For 8 films that contain tin, the mean nearest-neighbour distance, minimum direct gap and ionisation energy were calculated with PBEsol. The calculations were performed with GPAW 26.7.0, and the results are collected in the table.

| crystal | crystal structure | film | mean nearest-neighbour distance (Å) | minimum direct gap (eV) | ionisation energy (eV) |
|---|---|---|---|---|---|
| SnPbTe2(110) | P4/mmm | 9.5 Å | 3.0753 | 0.2 | 4.09 |
| GeSn2C(11-20) | R3m | 5.8 Å | 2.1879 | 0.4 | 4.39 |
| GeSnTeSe(110) | P4mm | 8.9 Å | 2.7070 | 0.4 | 4.47 |
| SnSeS(110) | I4_1md | 10.6 Å | 2.5687 | 0.5 | 5.79 |
| SnO2(001) | Pa-3 | 7.7 Å | 2.0135 | 0.9 | 7.26 |
| Mg2Sn(111) | antifluorite | 7.8 Å | 2.8586 | 1.2 | 3.54 |
| GeSnSeS(11-20) | R3m | 4.0 Å | 2.5154 | 1.4 | 4.86 |
| SnF2(111) | fluorite | 10.0 Å | 2.3748 | 3.1 | 5.66 |

The mean nearest-neighbour distance ranges from 2.0135 Å for SnO2(001) to 3.0753 Å for SnPbTe2(110). Where the ionisation energy is higher, the mean nearest-neighbour distance is mostly smaller. One deviation from the trend is found when SnSeS(110) is compared with GeSn2C(11-20): with a higher ionisation energy (5.79 eV against 4.39 eV), SnSeS(110) nevertheless has a mean nearest-neighbour distance that is larger (2.5687 Å against 2.1879 Å). Although the ionisation energies of GeSn2C(11-20) and GeSnTeSe(110) are almost equal, at 4.39 eV and 4.47 eV, their mean nearest-neighbour distances are clearly different, at 2.1879 Å and 2.7070 Å.